Table of mean nearest-neighbour distance and surface energy for films with (11-20) faces

For 13 films with (11-20) faces, the mean nearest-neighbour distance and surface energy below were calculated with EAM using LAMMPS 22 Jul 2025.

| crystal | crystal structure | film | mean nearest-neighbour distance (Å) | surface energy (J/m²) |
|---|---|---|---|---|
| Ti2TaW3(11-20) | P3m1 | 9.0 Å | 2.75 | 1.97 |
| Cu4Ag3Pt(11-20) | R3m | 4.1 Å | 2.58 | 1.59 |
| CoCu2Ag(11-20) | P-6m2 | 7.8 Å | 2.51 | 1.41 |
| W6Mo(11-20) | R-3 | 6.0 Å | 2.68 | 3.00 |
| Ru(11-20) | hcp | 8.2 Å | 2.65 | 3.16 |
| FeNi(11-20) | WC type | 7.5 Å | 2.43 | 1.82 |
| WMo6(11-20) | R-3 | 5.9 Å | 2.68 | 2.40 |
| CoCu2(11-20) | CdI2 type | 6.2 Å | 2.48 | 1.90 |
| Ti(11-20) | P6/mmm | 4.6 Å | 2.81 | 1.12 |
| CuAg(11-20) | R-3m | 9.6 Å | 2.63 | 1.27 |
| AlCu(11-20) | WC type | 11.0 Å | 2.55 | 1.42 |
| CoCuAg(11-20) | P3m1 | 6.6 Å | 2.51 | 1.40 |
| Al4NiCu2(11-20) | R3m | 4.1 Å | 2.58 | 1.36 |

The largest mean nearest-neighbour distance belongs to Ti(11-20) (2.81 Å), the smallest mean nearest-neighbour distance to FeNi(11-20) (2.43 Å). No clear link between mean nearest-neighbour distance and surface energy appears here.